For 9 crystals that contain silicon, mean nearest-neighbour distance, transverse speed of sound and density were calculated with GFN1-xTB using tblite and are tabulated below. Mean atomic masses follow from the formulas, not from the calculations.

```
crystal          mean nearest-neighbour distance (Å)  mean atomic mass (u)  transverse speed of sound (km/s)  density (g/cm³)
NbSi3Ge3C (R3m)                               2.1512                 50.88                             1.840            4.497
Si3Ge3SnC (R3m)                               2.2069                 54.11                             2.459            4.419
Si6SnPb (R3m)                                 2.4832                 61.80                             1.775            4.164
Si10GeSn5 (P2)                                2.4605                 59.19                             2.578            4.034
Si5SnC2 (Amm2)                                2.0992                 35.39                             3.263            3.553
Si7GeSn2 (Imm2)                               2.4526                 50.66                             3.110            3.511
TiSi3C4 (P3m1)                                1.9219                 22.52                             5.182            3.303
TiSi4C5 (R3m)                                 1.9228                 22.03                             5.497            3.244
Si7Ge3 (R3m)                                  2.4359                 41.45                             3.748            3.049
```

TiSi4C5 has the highest transverse speed of sound (5.497 km/s), Si6SnPb the lowest transverse speed of sound (1.775 km/s). Crystals with a higher transverse speed of sound mostly have a lower mean atomic mass. Si10GeSn5 is an exception: its transverse speed of sound is higher than that of NbSi3Ge3C (2.578 km/s against 1.840 km/s), yet its mean atomic mass is higher (59.19 u against 50.88 u). For the 5 crystals that contain tin, the transverse speed of sound averages 2.637 km/s. The remaining crystals average 4.067 km/s.